Calculated formation energy and volume per atom for crystals of space group P3m1

For 12 crystals of space group P3m1, I calculated the formation energy and volume per atom with PET-MAD-S 1.6 in UPET 0.3.1, and the results are in the table below. The average atomic mass column needs no calculation beyond the formula itself.

| crystal | formation energy (eV/atom) | mean atomic mass (u) | volume per atom (Å³) |
|---|---|---|---|
| SiC2 | 0.209 | 17.4 | 8.8 |
| ScAlB2N4 | -0.949 | 18.7 | 9.1 |
| Si5C | 0.265 | 25.4 | 16.7 |
| Si4GeC3 | 0.049 | 27.6 | 13.2 |
| Na4PBr2N | -1.019 | 37.1 | 22.7 |
| Y3ScIn4B4N12 | -0.564 | 40.9 | 12.5 |
| Ga2InBP4 | -0.213 | 48.6 | 19.3 |
| Li3LaSbP | -1.054 | 52.1 | 20.4 |
| Si4Ge3Sn | 0.069 | 56.1 | 22.7 |
| Ru2MoCN2 | 0.306 | 56.4 | 10.4 |
| Cd4HgS5 | -0.712 | 81.1 | 25.5 |
| CdPb2Te2Se | -0.441 | 143.5 | 40.2 |

In terms of volume per atom, the range runs from 8.8 Å³ for SiC2 up to 40.2 Å³ for CdPb2Te2Se. Crystals with a larger volume per atom mostly have a higher mean atomic mass as well, though not in every case.

Against this, Na4PBr2N has a larger volume per atom than Ru2MoCN2 (22.7 Å³ against 10.4 Å³), while its mean atomic mass is lower: 37.1 u against 56.4 u. Taking the 4 crystals that contain carbon, the mean volume per atom is 12.3 Å³, against 21.6 Å³ for the rest.